For 9 crystals that contain zinc, the mean nearest-neighbour distance and band gap were calculated with PBE using Quantum ESPRESSO 7.5, and the results are collected in the following table. The mean atomic mass needs no calculation, since it is determined by the formula of each crystal. Band gaps calculated with PBE are usually smaller than measured ones.

| crystal | mean nearest-neighbour distance (Å) | band gap (eV) | mean atomic mass (u) |
|---|---|---|---|
| Zn11Cd (Pmm2) | 2.741 | 0.0 | 69.30 |
| TiZnO3 (Pna2_1) | 1.902 | 2.8 | 32.25 |
| Zn2AlPt3 (P4/mmm) | 2.660 | 0.0 | 123.83 |
| Zn2Cu (cubic Laves) | 2.599 | 0.0 | 64.77 |
| ZnSnN2 (P-6m2) | 2.120 | 0.0 | 53.03 |
| SrZnSbF (P4/nmm) | 2.645 | 0.0 | 73.44 |
| Li6ZnCl8 (Fm-3m) | 2.535 | 4.4 | 26.04 |
| Ti2ZnPt (P4mm) | 2.708 | 0.0 | 89.05 |
| ZnGeN2 (P3m1) | 1.892 | 0.0 | 41.51 |

In general, the mean nearest-neighbour distance is larger where the mean atomic mass is higher, with some exceptions. Not every pair follows this rule. With 123.83 u against 69.30 u, Zn2AlPt3 has a higher mean atomic mass than Zn11Cd, but its mean nearest-neighbour distance is smaller: 2.660 Å compared with 2.741 Å. ZnGeN2 and Li6ZnCl8 also do not follow the tendency. Of the two, ZnGeN2 has the higher mean atomic mass, 41.51 u against 26.04 u. Its mean nearest-neighbour distance, however, is smaller, at 1.892 Å against 2.535 Å for Li6ZnCl8. The largest mean nearest-neighbour distance in the table belongs to Zn11Cd (2.741 Å), while ZnGeN2 has the smallest (1.892 Å).